**Calculated density of states near the Fermi level and change in volume per atom for point defects in crystals that contain ruthenium**

I ran PBEsol calculations in the unnamed code for 11 point defects in crystals that contain ruthenium. The table gives their density of states near the Fermi level and change in volume per atom.

```
crystal	crystal structure	defect	DOS within 0.4 eV of the Fermi level (states/eV per atom)	change in volume (%)
BaRu2As2	I4/mmm	10% Si	0.39	-0.7
NbRu3	Cu3Au type	V-doped, cell of 32 atoms	1.08	-0.8
AlRu	CsCl type	6.25% Gd	0.71	3.3
SrRuP2O8	C2/m	Ge-doped, cell of 36 atoms	0.23	1.4
Rh2Ru5	C2/m	Ir-doped, cell of 35 atoms	1.04	0.1
Ru2B3	P6_3/mmc	16.7% Ga	0.31	9.9
RuB2	Pmmn	Co-doped, cell of 48 atoms	0.27	-0.8
ThRu2B2	Fddd	25% Fe	0.41	-3.7
Ti4NbRu5	P4/m	Mo-doped, cell of 30 atoms	0.57	0.1
Ta2RuW	P4/mmm	Ti-doped, cell of 32 atoms	0.53	-0.4
ZrRuP	Pnma	25% Hf	0.54	-0.5
```

Ru2B3 with 16.7% Ga comes out with the largest change in volume per atom, 9.9 %. At the other end is ThRu2B2 with 25% Fe, with −3.7 %. In this set, the change in volume per atom doesn't follow the density of states near the Fermi level in any clear direction.